# Calculated mean nearest-neighbour distance and surface energy for films with (100) faces that contain arsenic

This table covers 8 films with (100) faces that contain arsenic. Listed are mean nearest-neighbour distance and surface energy, calculated at the PET-OMat-S level with UPET 0.3.1.

```
crystal,crystal structure,film,mean nearest-neighbour distance (Å),surface energy (J/m²)
TaAs2(100),C2/m,16.2 Å,2.627,1.23
FeSnAs(100),Pmn2_1,4.5 Å,2.373,0.84
Ga2AsP(100),P-4m2,17.7 Å,2.415,0.62
GaInAs2(100),Pmn2_1,4.1 Å,2.487,0.36
Ga3Sb2As(100),I-4m2,6.3 Å,2.593,0.48
Al2GaAs3(100),Imm2,12.1 Å,2.465,0.67
Al3In2AsP4(100),Imm2,8.0 Å,2.410,0.70
Mn2As(100),P4/nmm,7.1 Å,2.466,1.26
```

TaAs2(100) has the largest mean nearest-neighbour distance, 2.627 Å, and FeSnAs(100) the smallest, 2.373 Å. The data show no consistent pattern between mean nearest-neighbour distance and surface energy.